## Crystals that contain cadmium: Fermi velocities

For 8 crystals that contain cadmium the table gives Fermi velocities. The numbers were calculated with LDA, run in GPAW 26.7.0. The atoms sit where a prior PBE relaxation put them. Unlike the other columns, the mean atomic mass is fixed by the formula rather than calculated.

```
crystal,structure,mean Fermi velocity (×10⁵ m/s),mean atomic mass (u)
CdPbSeS,P4/mmm,6.4,107.66
Cd2SeS,R-3m,3.5,83.96
CdSnTeSe,R3m,5.0,109.42
Hf2Cd,I4/mmm,3.3,156.46
CdGeBiN,P3m1,3.5,102.01
Cd2Bi,P6/mmm,8.3,144.60
CdSnSeS,P4/mmm,7.3,85.54
CdTe,rock salt,5.6,120.00
```

Knowing the mean atomic mass here tells you little about the Fermi velocity.